The table lists the defect formation energy, maximum shift of a host atom and outward shift of the neighbours of 14 carbon vacancies, all calculated with PET-OMAD-S in UPET.

| crystal | crystal structure | defect | defect formation energy (eV) | max. shift of a host atom (Å) | mean outward shift of neighbours (Å) |
|---|---|---|---|---|---|
| Si3GeC2 | Pmm2 | C vacancy (site 1 of 3), cell of 23 atoms | 2.180 | 0.517 | −0.04 |
| MoSiC2 | P-4m2 | C vacancy, cell of 31 atoms | 0.631 | 0.293 | −0.15 |
| Zr2Hf2MoC5 | R-3m | C vacancy (next to 3 Hf and 3 Mo), cell of 29 atoms | −0.160 | 0.189 | 0.13 |
| Si4SnC5 | R3m | C vacancy (site 4 of 5), cell of 29 atoms | −0.740 | 0.145 | −0.06 |
| NbSiC2 | P6_3mc | C vacancy (next to 3 Nb and 1 Si), cell of 31 atoms | 0.825 | 0.132 | −0.09 |
| TaNb2C3 | I4/mmm | C vacancy (next to 5 Nb and 1 Ta), cell of 29 atoms | −0.039 | 0.129 | 0.10 |
| TiTaNb2C4 | P4mm | C vacancy (next to 5 Nb and 1 Ti), cell of 31 atoms | 0.307 | 0.118 | 0.08 |
| HfTaC2 | P4/mmm | C vacancy (next to 2 Hf and 4 Ta), cell of 31 atoms | 1.123 | 0.112 | 0.09 |
| TiNbC2 | R-3m | C vacancy, cell of 27 atoms | 0.575 | 0.102 | 0.09 |
| ZrHfC2 | Pmmn | C vacancy (next to 2 Hf and 4 Zr), cell of 31 atoms | 1.343 | 0.097 | 0.09 |
| Ti2CN | R-3m | C vacancy, cell of 27 atoms | 1.211 | 0.096 | 0.09 |
| WMoC | I-4m2 | C vacancy (next to 4 Mo and 2 W), cell of 29 atoms | 0.679 | 0.083 | −0.03 |
| W2C | Pbcn | C vacancy, cell of 23 atoms | 0.591 | 0.070 | −0.06 |
| TaNbCN | P3m1 | C vacancy (next to 6 Ta), cell of 31 atoms | 1.419 | 0.052 | 0.01 |

Of the crystals in the table, the C vacancy in Zr2Hf2MoC5 has the largest outward shift of the neighbours, at 0.13 Å, while the C vacancy in MoSiC2 has the smallest, at −0.15 Å. For these crystals, there is no evident connection between the outward shift of the neighbours and the maximum shift of a host atom. Each defect is neutral, and its energy assumes that atoms are exchanged with the pure elements.